## Computed mean nearest-neighbour distance and minimum direct gap of films that contain sulfur

The table lists the mean nearest-neighbour distance and minimum direct gap of 9 films that contain sulfur, which we calculate with PBE in VASP.

```
crystal,crystal structure,film,mean nearest-neighbour distance (Å),minimum direct gap (eV)
CdS(11-20),wurtzite,6.3 Å,2.506,2.0
CdPb3S4(11-20),R-3m,6.2 Å,2.639,0.6
Zn4CdTe4S(100),Imm2,8.7 Å,2.529,1.7
Cd3Te2S(10-10),–,"12 Å, S at the surface",2.684,1.0
Zn3S2O(10-10),–,"10 Å, O at the surface",2.142,1.6
HfPbS3(010),Pnma,7.6 Å,2.452,2.0
Cd3Se2S(100),Imm2,4.3 Å,2.532,2.0
Zn3SO2(100),Imm2,3.5 Å,1.957,2.5
SnS(110),Pnma,5.7 Å,2.517,1.1
```

The minimum direct gap ranges from 0.6 eV for CdPb3S4(11-20) to 2.5 eV for Zn3SO2(100). Where the mean nearest-neighbour distance is larger, the minimum direct gap is usually smaller. Cd3Se2S(100) and Zn3S2O(10-10) run against this tendency: Cd3Se2S(100) has the larger mean nearest-neighbour distance of the two (2.532 Å against 2.142 Å), yet its minimum direct gap, 2.0 eV, is larger than that of Zn3S2O(10-10), 1.6 eV. Despite a similar mean nearest-neighbour distance, 2.506 Å for CdS(11-20) and 2.517 Å for SnS(110), the two differ clearly in the minimum direct gap: 2.0 eV against 1.1 eV.